Computed maximum atomic spin moment and gap between filled and empty levels for point defects in crystals that contain germanium

Each row of the table belongs to one of 8 point defects in crystals that contain germanium and gives maximum atomic spin moment and gap between filled and empty levels, calculated with optB88-vdW in SIESTA. All structures come from an earlier relaxation with PBEsol, a different method.

```
crystal    crystal structure                                      defect  max. spin moment of an atom (μB)  gap between filled and empty levels (eV)
In2SiGeO7                 Cm                                    16.7% Mg                              0.27                                      0.13
GeO2                  P3_121                                     16.7% N                              0.78                                      0.82
Si2GeSnO8                 C2                  Fe-doped, cell of 48 atoms                              3.05                                      0.74
Si2Ge3Sn                Imm2                   V-doped, cell of 30 atoms                              1.33                                      0.20
Si3Ge3N8                  C2  Ge vacancy (site 1 of 2), cell of 27 atoms                              0.58                                      0.00
ScNbGe2O8                I-4  Ge vacancy (site 1 of 2), cell of 23 atoms                              0.68                                      0.09
Rb2GeSe3                C2/m                                     5.56% I                              0.21                                      0.19
Ge3N4                 P6_3/m                   C-doped, cell of 28 atoms                              0.72                                      0.41
```

Of the crystals in the table, GeO2 with 16.7% N has the largest gap between filled and empty levels, 0.82 eV, and the Ge vacancy in Si3Ge3N8 the smallest gap between filled and empty levels, 0.00 eV. As a rule, a larger maximum atomic spin moment goes with a larger gap between filled and empty levels in this table. The Ge vacancy in Si3Ge3N8 runs against this: its maximum atomic spin moment is larger than that of Rb2GeSe3 with 5.56% I (0.58 μB against 0.21 μB), yet its gap between filled and empty levels, 0.00 eV, is smaller than the 0.19 eV of Rb2GeSe3 with 5.56% I.